Calculated transverse speed of sound and Poisson's ratio of crystals that contain phosphorus

This table covers 12 crystals that contain phosphorus. For each it gives transverse speed of sound and Poisson's ratio, as calculated with PBEsol using VASP.

| crystal | structure | transverse speed of sound (km/s) | Poisson's ratio |
|---|---|---|---|
| B6PN5 | R3 | 9.36 | 0.1441 |
| B12AsP | R3m | 7.59 | 0.1499 |
| LiMgP | half-Heusler | 4.72 | 0.1933 |
| GaBPN | Pmn2_1 | 5.24 | 0.2094 |
| InB3P4 | P-43m | 4.56 | 0.2356 |
| Ga3Sb2P | Imm2 | 2.64 | 0.2480 |
| Ga4InP5 | I-4 | 3.33 | 0.2514 |
| TaNbP2 | Cm | 3.62 | 0.2646 |
| GaIn2SbP2 | P3m1 | 2.50 | 0.2787 |
| GaIn5SbP5 | P3m1 | 2.46 | 0.2935 |
| Al2Ga2P3Cl3 | C2 | 3.01 | 0.2936 |
| CdP4 | P2_1/c | 2.76 | 0.3013 |

The transverse speed of sound and the Poisson's ratio tend to run opposite. A higher transverse speed of sound usually comes with a lower Poisson's ratio. Compare TaNbP2 and Ga3Sb2P. The transverse speed of sound is higher for TaNbP2 (3.62 km/s) than for Ga3Sb2P (2.64 km/s). The Poisson's ratio is higher for TaNbP2 (0.2646) than for Ga3Sb2P (0.2480). Al2Ga2P3Cl3 and GaIn2SbP2 break the tendency too. Al2Ga2P3Cl3 has the higher transverse speed of sound, 3.01 km/s against 2.50 km/s. Yet its Poisson's ratio is higher: 0.2936 against 0.2787.